### Table of density of states near the Fermi level and layer spacing for sheets that contain sulfur

This table covers 6 sheets that contain sulfur. Its columns hold the density of states near the Fermi level and layer spacing, which we obtain from LDA calculations in VASP 6.6.1.

| crystal | form | DOS within 0.2 eV of the Fermi level (states/eV per atom) | layer spacing (Å) |
|---|---|---|---|
| NbSeS | turned 180°, Se over S | 0.887 | 6.561 |
| HfTeS | 3 layers | 0.264 | 6.202 |
| HfSnSeS3 | 2 layers | 0.145 | 5.817 |
| TiSnSe2S2 | 2 layers | 0.230 | 5.793 |
| TaS2 | 2 layers | 0.482 | 5.712 |
| VS2 | 3 layers | 0.632 | 5.548 |

We see no clear link between the density of states near the Fermi level and the layer spacing here. NbSeS has the highest density of states near the Fermi level in the table, 0.887 states/eV per atom, and HfSnSeS3 has the lowest density of states near the Fermi level, 0.145 states/eV per atom.